The table lists 14 single layers that contain sulfur. For each, it gives the electron affinity, ionisation energy and band gap. All values were calculated with PBEsol in Quantum ESPRESSO 7.5.

| crystal | electron affinity (eV) | ionisation energy (eV) | band gap (eV) |
|---|---|---|---|
| Ta2MoS6 | 5.7 | 5.905 | 0.211 |
| TiSn2S6 | 5.8 | 6.365 | 0.520 |
| Hf3Se2S4 | 5.1 | 5.878 | 0.796 |
| CoPS4 | 4.9 | 5.719 | 0.812 |
| HgSbS3 | 4.9 | 6.178 | 1.228 |
| PdPtSe2S2 | 4.1 | 5.334 | 1.230 |
| WMoS2O2 | 4.3 | 5.550 | 1.296 |
| VReS4 | 4.4 | 5.710 | 1.327 |
| Hf4PtSnS12 | 5.0 | 6.341 | 1.329 |
| Al4Te2SeS | 3.9 | 5.605 | 1.683 |
| GaBiS3 | 4.3 | 6.045 | 1.719 |
| WMo3S8 | 4.1 | 5.905 | 1.794 |
| Bi2S2O | 3.5 | 5.323 | 1.872 |
| Na2SnH6S6 | 3.0 | 5.656 | 2.689 |

There is an inverse trend here. Where the band gap is larger, the electron affinity is mostly smaller. Not every pair fits. Hf4PtSnS12 has the larger band gap, 1.329 eV compared with 1.230 eV for PdPtSe2S2. Its electron affinity, 5.0 eV, is larger than the 4.1 eV of PdPtSe2S2. TiSn2S6 has the largest electron affinity in the table, at 5.8 eV. Na2SnH6S6 has the smallest, at 3.0 eV.